## Computed volume per atom and maximum atomic spin moment of selected crystals that contain chromium

Listed here are the volume per atom and maximum atomic spin moment of 7 crystals that contain chromium, as obtained from optB86b-vdW calculations run in VASP 6.6.1. Mind that the mean atomic mass is not calculated here. It is fixed by the chemical formula.

\begin{tabular}{lrrr}
\hline
crystal & volume per atom (Å³) & max. spin moment of an atom (μB) & mean atomic mass (u) \\
\hline
CrN (rock salt) & 8.7 & 2.2 & 33.00 \\
CrFeNiCu (P4mm) & 11.1 & 2.3 & 57.52 \\
TiCrN2 (P4/mmm) & 9.1 & 2.4 & 31.97 \\
TaCrN2 (P4/mmm) & 9.9 & 2.4 & 65.24 \\
ZnCrFeNi (P4mm) & 12.4 & 2.7 & 57.98 \\
Cr2TlCo (Heusler) & 15.0 & 2.8 & 91.83 \\
Cr2FeS4 (spinel) & 17.2 & 3.0 & 41.15 \\
\hline
\end{tabular}

- As a rule, the maximum atomic spin moment is larger where the volume per atom is larger, though the rule is not strict.
- The tendency does not hold for CrFeNiCu and TiCrN2. With 11.1 Å³ against 9.1 Å³, CrFeNiCu has the larger volume per atom, but with 2.3 μB against 2.4 μB, its maximum atomic spin moment is smaller.
- If we separate the 3 crystals that contain nitrogen from the rest, their mean volume per atom is 9.2 Å³, against 13.9 Å³ for the rest.